**Results for crystals of four elements: volume per atom and maximum atomic spin moment**

Listed below are 10 crystals of four elements with their volume per atom and maximum atomic spin moment, as obtained from PBE calculations in VASP 6.6.1. No calculation is required for the mean atomic mass, which is fixed by the formula.

<table>
<tr><th>crystal</th><th>structure</th><th>volume per atom (Å³)</th><th>max. spin moment of an atom (μB)</th><th>mean atomic mass (u)</th></tr>
<tr><td>VFeIrGe</td><td>F-43m</td><td>13.34</td><td>1.7</td><td>92.91</td></tr>
<tr><td>Zr9Cr3ReC</td><td>P6_3/mmc</td><td>18.34</td><td>0.0</td><td>83.94</td></tr>
<tr><td>MnCuPb2O4</td><td>P4/mmm</td><td>15.02</td><td>3.4</td><td>74.61</td></tr>
<tr><td>NdMn6SiGe5</td><td>P-6m2</td><td>14.52</td><td>2.8</td><td>66.55</td></tr>
<tr><td>Mn5CoRh6C3</td><td>Pmma</td><td>12.28</td><td>3.8</td><td>65.81</td></tr>
<tr><td>NbCr3Ni2C</td><td>Fd-3m</td><td>11.67</td><td>0.0</td><td>54.04</td></tr>
<tr><td>Zr3MnNi2Si6</td><td>Immm</td><td>14.45</td><td>0.0</td><td>51.21</td></tr>
<tr><td>Y2CoNi2P5</td><td>Ibam</td><td>14.84</td><td>0.0</td><td>50.90</td></tr>
<tr><td>HfTi2VO8</td><td>P422</td><td>10.03</td><td>1.0</td><td>37.76</td></tr>
<tr><td>MnFe3Ni2B6</td><td>Amm2</td><td>8.11</td><td>2.0</td><td>33.73</td></tr>
</table>

The maximum atomic spin moment and the mean atomic mass appear to be unrelated for the crystals listed here. When the table is divided into the 5 crystals that contain manganese and the rest, mean values of the maximum atomic spin moment of 2.4 μB and 0.5 μB are found.

Calculated volumes are usually slightly overestimated by PBE, and the densities are slightly underestimated as a result.